# Sheets that contain sulfur: ionisation energy, electron affinity and band gap

Each row holds one of 11 sheets that contain sulfur, with its ionisation energy, electron affinity and band gap as calculated by SCAN in VASP. All structures use geometries that PBE+D3(BJ) relaxed beforehand.

| crystal | form | ionisation energy (eV) | electron affinity (eV) | band gap (eV) |
|---|---|---|---|---|
| Sb6Te8S | 2 layers | 4.849 | 4.40 | 0.5 |
| PtS2 | 4 layers | 5.487 | 4.86 | 0.6 |
| Bi2Sb2Te3S3 | single layer | 5.582 | 4.71 | 0.9 |
| MoS2 | 4 layers | 5.468 | 4.41 | 1.1 |
| WS3 | 3 layers | 6.051 | 4.86 | 1.2 |
| ZrS2 | 3 layers | 6.701 | 5.42 | 1.3 |
| HfS2 | 4 layers | 6.604 | 5.26 | 1.3 |
| ZrHf2S6 | single layer | 6.691 | 5.23 | 1.5 |
| Sb2S3 | single layer | 6.296 | 4.78 | 1.5 |
| SnS2 | 4 layers | 6.924 | 5.39 | 1.5 |
| WMoS4 | single layer | 6.022 | 4.13 | 1.9 |

As a rule, though not without exceptions, the band gap is larger where the ionisation energy is higher. The tendency does not hold for ZrS2 and WMoS4. Although ZrS2 has a higher ionisation energy (6.701 eV, against 6.022 eV for WMoS4), its band gap of 1.3 eV is smaller than the 1.9 eV of WMoS4.